### Results for the minimum direct gap and effective electron mass of crystals of three elements

We calculated the minimum direct gap and effective electron mass of 10 crystals of three elements with rSCAN, using VASP, and collected the results in the table below. All calculations used structures previously relaxed with PBE+D3(BJ).

| crystal | minimum direct gap (eV) | electron mass (mₑ) |
|---|---|---|
| Al4Se3S (P3m1) | 2.8 | 0.707 |
| SiGeN2 (R3m) | 2.4 | 0.480 |
| SiPbN2 (R3m) | 1.7 | 0.385 |
| BaSiN2 (R3m) | 1.5 | 0.257 |
| B4PN3 (Imm2) | 1.4 | 0.362 |
| PtSnS4 (C2/m) | 1.4 | 0.403 |
| B2PN (Cmm2) | 1.1 | 0.408 |
| In2SeS (P-3m1) | 1.0 | 0.134 |
| GaInSe2 (P6_3mc) | 0.8 | 0.113 |
| In4Se3S (P3m1) | 0.8 | 0.114 |

Grouping the crystals showed a mean minimum direct gap of 0.9 eV for the 3 that contain indium, against 1.8 eV for all others. In general, a larger effective electron mass went together with a larger minimum direct gap, although not in every case. Against this tendency, the effective electron mass of B2PN (0.408 mₑ) exceeded that of BaSiN2 (0.257 mₑ), while the minimum direct gap of B2PN, at 1.1 eV, was smaller than that of BaSiN2, at 1.5 eV.